**Results for crystals of four elements: shear modulus and longitudinal speed of sound**

The table lists the shear modulus and longitudinal speed of sound of 19 crystals of four elements, calculated with PET-OMat-S in UPET 0.3.1.

| crystal | structure | shear modulus (GPa) | longitudinal speed of sound (km/s) |
|---|---|---|---|
| Cd4Te2SeS | Pm | 13.68 | 3.321 |
| YScGaAu | F-43m | 14.27 | 3.573 |
| Ca2NbAlS6 | R3 | 22.05 | 5.163 |
| CuGeAsSe | R3m | 26.99 | 4.256 |
| HfTiPb2N4 | Cm | 33.81 | 3.801 |
| AlGa2In2P5 | Cm | 39.93 | 5.539 |
| MnAlNiPd | P4mm | 46.41 | 5.184 |
| Zn2SiGeP4 | I-4 | 53.65 | 6.348 |
| LuYV2O8 | I-4 | 56.91 | 6.183 |
| HfTaRu4Si4 | P4/mmm | 64.95 | 5.538 |
| KLaHf2O6 | Pmm2 | 82.03 | 5.844 |
| Ti2Co2SiGe | P-6 | 84.25 | 6.595 |
| Al2Ga3InN6 | R3 | 102.09 | 7.513 |
| TaNbW2Si5 | Cm | 112.73 | 5.957 |
| HfTaAlN3 | P3m1 | 123.34 | 6.095 |
| Sc2AlGaN4 | P-1 | 130.06 | 8.781 |
| ZrHfCrN3 | P3m1 | 135.98 | 6.538 |
| TaVWC2 | R3m | 137.30 | 5.990 |
| Ti3CrCN3 | Pm | 168.54 | 9.388 |

A higher longitudinal speed of sound is, for the most part, accompanied by a higher shear modulus. Ti2Co2SiGe and TaVWC2 depart from this pattern. The longitudinal speed of sound is higher for Ti2Co2SiGe (6.595 km/s) than for TaVWC2 (5.990 km/s), yet the shear modulus of Ti2Co2SiGe, at 84.25 GPa, is lower than the 137.30 GPa found for TaVWC2.